Table: density and density of states near the Fermi level of crystals that contain lead

We look at 10 crystals that contain lead. Their density and density of states near the Fermi level were calculated with PBEsol. The code was the unnamed code. Note on the mass column: it is taken from the formula, not from the calculations.

```
crystal      structure  density (g/cm³)  DOS within 0.2 eV of the Fermi level (states/eV per atom)  mean atomic mass (u)
SiGe3SnPb2C       Amm2             6.70                                                       0.15                  98.9
GeSnPb2C2         Imm2             8.16                                                       0.12                 105.0
BaMn2Pb2        I4/mmm             8.42                                                       0.41                 132.3
Si5Sn2Pb          Cmm2             4.79                                                       0.09                  73.1
SiPb5C2           P3m1             9.98                                                       0.47                 136.0
GeSnPb2          P-6m2             7.60                                                       0.49                 151.4
La3Pb7            Cmmm            10.51                                                       0.55                 186.7
LiPbAs        P4_2/mmc             5.88                                                       0.22                  96.4
LaTi2PbO6          R32             7.44                                                       0.29                  53.8
Ga4Sn3Pb         I-42m             7.53                                                       0.49                 105.3
```

The density of states near the Fermi level ranges from 0.09 states/eV per atom for Si5Sn2Pb to 0.55 states/eV per atom for La3Pb7. Density of states near the Fermi level and mean atomic mass tend to go together. Where the density of states near the Fermi level is higher, the mean atomic mass is usually higher too. The tendency does not hold for LaTi2PbO6 and GeSnPb2C2. The density of states near the Fermi level is 0.29 states/eV per atom for LaTi2PbO6 and 0.12 states/eV per atom for GeSnPb2C2. The mean atomic mass is 53.8 u for LaTi2PbO6 and 105.0 u for GeSnPb2C2, so lower for LaTi2PbO6.